**Density, density of states near the Fermi level and volume per atom for a set of crystals that contain tin**

The table lists density, density of states near the Fermi level and volume per atom for 9 crystals that contain tin. All values were calculated with LDA in SIESTA.

| crystal | density (g/cm³) | DOS within 0.2 eV of the Fermi level (states/eV per atom) | volume per atom (Å³) |
|---|---|---|---|
| MgSnTeSe (P-6m2) | 4.198 | 0.572 | 34.6 |
| CaSn (Cmcm) | 4.663 | 0.475 | 28.3 |
| LiInSn (half-Heusler) | 5.502 | 0.058 | 24.2 |
| BaZrNbSnO6 (P4mm) | 6.545 | 0.267 | 13.6 |
| SnAs (rock salt) | 6.897 | 0.327 | 23.3 |
| TaSnSe4 (P-3m1) | 7.455 | 0.346 | 22.9 |
| Ni3PdSn4 (Pm) | 9.527 | 0.285 | 16.5 |
| Cu2PdSn (Heusler) | 10.370 | 0.315 | 14.1 |
| Ag3Sn (Pmmn) | 10.377 | 0.268 | 17.7 |

For the density, MgSnTeSe marks the low end of the table and Ag3Sn the high end. On the whole, the volume per atom drops as the density rises.

One exception involves Ag3Sn and BaZrNbSnO6. Of the two, Ag3Sn has the higher density, 10.377 g/cm³ to 6.545 g/cm³. Its volume per atom, at 17.7 Å³, is larger than the 13.6 Å³ of BaZrNbSnO6. Ag3Sn is denser than BaZrNbSnO6, although its volume per atom is larger. Its atoms are heavier on average, at 111 u against 54 u. Density is mean atomic mass over volume per atom, so the heavier atoms account for the difference.

The volumes here come from LDA. They are usually slightly smaller than measured, so the densities are slightly high.